### Computed defect formation energy and density of states near the Fermi level of tin interstitials

The table below lists 10 tin interstitials together with their defect formation energy and density of states near the Fermi level, all of which were calculated with PBE in GPAW 26.7.0.

| crystal | crystal structure | defect | defect formation energy (eV) | DOS within 0.4 eV of the Fermi level (states/eV per atom) |
|---|---|---|---|---|
| Ge3Sn | P3m1 | Sn interstitial, cell of 33 atoms | 0.715 | 0.2 |
| GeSn2C | P-4m2 | Sn interstitial, cell of 33 atoms | 1.950 | 0.2 |
| CoSn2 | I4/mcm | Sn interstitial, cell of 25 atoms | 4.617 | 0.5 |
| SnGeSiC | P3m1 | Sn interstitial, cell of 37 atoms | 4.343 | 0.2 |
| AgSn2 | fluorite | Sn interstitial, cell of 25 atoms | 0.890 | 0.4 |
| SiGe4Sn3 | P3m1 | Sn interstitial, cell of 33 atoms | 1.053 | 0.2 |
| CaZrIn3Sn3 | P4mm | Sn interstitial, cell of 33 atoms | 1.590 | 0.5 |
| Cd2SnSe3 | P-3m1 | Sn interstitial, cell of 25 atoms | 2.572 | 0.2 |
| CdPt2Sn | P-6m2 | Sn interstitial, cell of 33 atoms | 0.167 | 0.4 |
| Si3Sn | Pmma | Sn interstitial, cell of 33 atoms | 1.582 | 0.2 |

The density of states near the Fermi level does not appear to follow the defect formation energy in any clear way for these crystals. The defect formation energy ranges from 0.167 eV for the Sn interstitial in CdPt2Sn up to 4.617 eV for the Sn interstitial in CoSn2, so these two crystals mark the lowest and the highest defect formation energy in the table. A close similarity in defect formation energy does not guarantee one in density of states near the Fermi level. The Sn interstitial in CaZrIn3Sn3 (1.590 eV) and the Sn interstitial in Si3Sn (1.582 eV) are a case in point, with a density of states near the Fermi level of 0.5 states/eV per atom and 0.2 states/eV per atom.

Each defect here is neutral, and its energy is calculated for atoms exchanged with the pure elements.